## Crystals of space group R-3m: calculated elastic constant C33, band gap and Poisson's ratio

The table lists the elastic constant C33, band gap and Poisson's ratio of 14 crystals of space group R-3m, which we calculate with PBE+D3(BJ) in the unnamed code.

| crystal | C33 (GPa) | band gap (eV) | Poisson's ratio |
|---|---|---|---|
| In2Te3 | 55.8 | 0.0 | 0.32 |
| Sb2Te3 | 53.2 | 0.0 | 0.23 |
| Bi4Te3Se3 | 46.6 | 0.2 | 0.25 |
| Bi2Te3 | 47.7 | 0.3 | 0.25 |
| V2Mo2O11 | 47.2 | 0.7 | 0.27 |
| NaAsSe2 | 69.1 | 0.8 | 0.24 |
| NaBiSe2 | 53.3 | 1.1 | 0.25 |
| MnPbI4 | 23.0 | 1.3 | 0.28 |
| ZnPbI4 | 23.0 | 1.4 | 0.35 |
| CdPbI4 | 20.8 | 1.9 | 0.30 |
| Nb2Mo2O11 | 34.3 | 2.2 | 0.26 |
| Ta2W2O11 | 39.7 | 2.9 | 0.29 |
| CdCl2 | 20.4 | 3.5 | 0.29 |
| MgCl2 | 22.4 | 5.6 | 0.26 |

- As a tendency, the table pairs a larger band gap with a lower elastic constant C33.
- The tendency does not hold for NaBiSe2 and Bi4Te3Se3. Although NaBiSe2 has the larger band gap of the two, 1.1 eV against 0.2 eV, its elastic constant C33 of 53.3 GPa is higher than the 46.6 GPa of Bi4Te3Se3.
- The comparison of NaAsSe2 with Sb2Te3 gives a further exception. Although NaAsSe2 has the larger band gap, with 0.8 eV against 0.0 eV, its elastic constant C33 (69.1 GPa) is higher than the value for Sb2Te3 (53.2 GPa).